Computed maximum shift of a host atom, defect formation energy and outward shift of the neighbours of selected zirconium vacancies

The table lists the maximum shift of a host atom, defect formation energy and outward shift of the neighbours of 14 zirconium vacancies, calculated with PET-MAD-S 1.6 in UPET.

| crystal | crystal structure | defect | max. shift of a host atom (Å) | defect formation energy (eV) | mean outward shift of neighbours (Å) |
|---|---|---|---|---|---|
| ZrN | NiAs type | Zr vacancy, cell of 35 atoms | 0.1 | 0.52 | 0.12 |
| ZrAg | R-3m | Zr vacancy, cell of 31 atoms | 0.8 | 0.93 | -0.10 |
| ZrB2 | P6/mmm | Zr vacancy, cell of 23 atoms | 0.0 | 1.85 | -0.02 |
| ZrHf | R-3m | Zr vacancy, cell of 31 atoms | 0.0 | 2.04 | 0.00 |
| ZrPt3Si4 | Pm | Zr vacancy, cell of 31 atoms | 0.5 | 2.06 | -0.13 |
| Zr2HfCN2 | P3m1 | Zr vacancy (next to 6 N), cell of 23 atoms | 0.1 | 3.31 | 0.10 |
| Zr2CuSe4 | spinel | Zr vacancy, cell of 27 atoms | 0.2 | 3.36 | 0.01 |
| ZrHf2CN2 | Imm2 | Zr vacancy, cell of 29 atoms | 0.1 | 3.78 | 0.09 |
| ZrRe2 | P6_3/mmc | Zr vacancy, cell of 35 atoms | 0.2 | 3.83 | -0.03 |
| ZrHfGe2S2 | P4mm | Zr vacancy, cell of 23 atoms | 0.1 | 3.90 | 0.01 |
| ZrHfMo4 | F-43m | Zr vacancy, cell of 23 atoms | 0.0 | 4.26 | -0.01 |
| Zr4CN3 | Pm-3m | Zr vacancy (next to 2 C and 4 N), cell of 31 atoms | 0.1 | 4.49 | 0.08 |
| MgZr2PbS6 | Pmm2 | Zr vacancy, cell of 29 atoms | 1.9 | 5.07 | 0.00 |
| Zr2CN | P4/mmm | Zr vacancy (next to 5 C and 1 N), cell of 47 atoms | 0.1 | 7.27 | 0.08 |

Outward shift of the neighbours and defect formation energy show no systematic correlation here. For the subset of 4 crystals that contain carbon, the mean defect formation energy is 4.71 eV. For the remaining crystals it is 2.78 eV. The highest defect formation energy is found for the Zr vacancy in Zr2CN, the lowest defect formation energy for the Zr vacancy in ZrN. All defects are neutral, and their energies refer to exchange of atoms with the pure elements.